### Computed values for crystals of space group I4/mmm: density, Drude plasma energy and elastic constant C13

Each row of the table is one of 11 crystals of space group I4/mmm. The density, Drude plasma energy and elastic constant C13 are given for each. The calculations used PBEsol and were run in VASP.

```
crystal   density (g/cm³)  Drude plasma energy (eV)  C13 (GPa)
NiCu2Ru              10.1                      3.43        187
VNi3                  8.8                      3.87        185
Ta3Nb2               13.7                      8.61        154
LuNi2Si2              8.2                      5.18        122
Ti3Ru2                7.9                      3.97        118
Zr3CN2                7.2                      6.51        110
Zr3C2N                6.9                      5.26        108
Zr2HfC3               8.7                      3.02        106
NbSi2                 5.7                      5.34        104
Al4Pt                 6.5                      7.40         67
SrAl4                 3.0                      4.40         36
```

For NiCu2Ru the elastic constant C13 is 187 GPa. No crystal in the table goes above that. For SrAl4 it is 36 GPa, and none goes below. There is a trend here. As the density goes up, the elastic constant C13 tends to go up too. Expect some exceptions. Here is a case that breaks the rule. Zr2HfC3 has a density of 8.7 g/cm³, Ti3Ru2 one of 7.9 g/cm³. So the density is higher for Zr2HfC3. Its elastic constant C13 is 106 GPa, though, and that is lower than 118 GPa for Ti3Ru2. VNi3 and Zr2HfC3 have nearly equal density, 8.8 g/cm³ and 8.7 g/cm³. Yet for VNi3 the elastic constant C13 is 185 GPa, and for Zr2HfC3 it is 106 GPa.